For 11 crystals of three elements, the table reports minimum direct gaps as obtained from calculations with PBEsol0. These calculations were carried out in VASP 6.6.1. Before these calculations, all structures had been relaxed with r2SCAN. The mean atomic mass is not a calculated result. It follows directly from the chemical formula.

| crystal | minimum direct gap (eV) | mean atomic mass (u) |
|---|---|---|
| Hg5TeSe4 (I-4m2) | 0.42 | 145 |
| GaIn3N4 (Pm) | 1.70 | 59 |
| Sc2TeS2 (Immm) | 2.80 | 56 |
| NbFeSb (half-Heusler) | 2.80 | 90 |
| NaCu7O4 (C2/m) | 3.04 | 44 |
| PbTiO3 (cubic perovskite) | 3.41 | 61 |
| Na4SnO3 (Cc) | 3.48 | 32 |
| Be4Se3S (P-43m) | 4.06 | 38 |
| SrTiO3 (cubic perovskite) | 4.29 | 37 |
| ScInO3 (R-3) | 5.68 | 42 |
| TiSiO4 (P2) | 6.04 | 23 |

Where the mean atomic mass is higher, the minimum direct gap is usually smaller. A counterexample is found in ScInO3 and Na4SnO3. With 42 u against 32 u, ScInO3 has the higher mean atomic mass. With 5.68 eV against 3.48 eV, its minimum direct gap is still larger than that of Na4SnO3. The minimum direct gap ranges from 0.42 eV for Hg5TeSe4 to 6.04 eV for TiSiO4. A mean minimum direct gap of 4.32 eV is found for the 6 crystals that contain oxygen. The other crystals give a mean of 2.36 eV.